Point defects in crystals that contain manganese: maximum atomic spin moment and maximum gap near the Fermi level

Here are 16 point defects in crystals that contain manganese with their maximum atomic spin moment and maximum gap near the Fermi level, all calculated with PBE in VASP.

```
crystal     crystal structure                                     defect  max. spin moment of an atom (μB)  max. gap near the Fermi level (eV)
MnF2                 P4_2/mnm                 Fe-doped, cell of 24 atoms                             4.543                               1.106
CaMn2O4                  C2/c        Mn-on-Ca antisite, cell of 28 atoms                             4.423                               1.130
MnCd2S3                  P3m1                 Se-doped, cell of 24 atoms                             4.333                               0.364
Ti2MnNiO6                  R3                 Cr-doped, cell of 40 atoms                             4.273                               0.517
MnZnO2                     P1  O vacancy (site 3 of 4), cell of 31 atoms                             4.238                               0.770
MnBr2                       –                              25% Li, sheet                             4.224                               1.252
K2MnTe2                  Ibam                 Bi-doped, cell of 30 atoms                             4.215                               0.566
Ba2MnO3                  C2/c                 Cr-doped, cell of 24 atoms                             4.148                               0.347
MnS                      R-3m                 Ga-doped, cell of 28 atoms                             4.147                               0.449
MnSiN2                 Pna2_1                 Bi-doped, cell of 32 atoms                             4.038                               0.761
Li2NbMn3O8               C2/m                 Ge-doped, cell of 28 atoms                             3.896                               0.854
NaMnO2                   P2/c           O interstitial, cell of 33 atoms                             3.474                               1.406
SrMn2O4                I4_1/a               Sr vacancy, cell of 27 atoms                             3.455                               0.511
Li2MgMn3O8               R-3m        Mg-on-Mn antisite, cell of 56 atoms                             2.757                               0.877
Li2Mn3CdO8               R-3m                 Mg-doped, cell of 28 atoms                             2.659                               0.802
MnP4                      P-1                                   16.7% Fe                             0.668                               0.262
```

The maximum atomic spin moment ranges from 0.668 μB for MnP4 with 16.7% Fe up to 4.543 μB for Fe-doped MnF2. Between the maximum atomic spin moment and the maximum gap near the Fermi level, this table shows no clear relation. MnBr2 with 25% Li has a maximum gap near the Fermi level of 1.252 eV and Cr-doped Ba2MnO3 one of 0.347 eV, although their maximum atomic spin moment is almost the same (4.224 μB and 4.148 μB).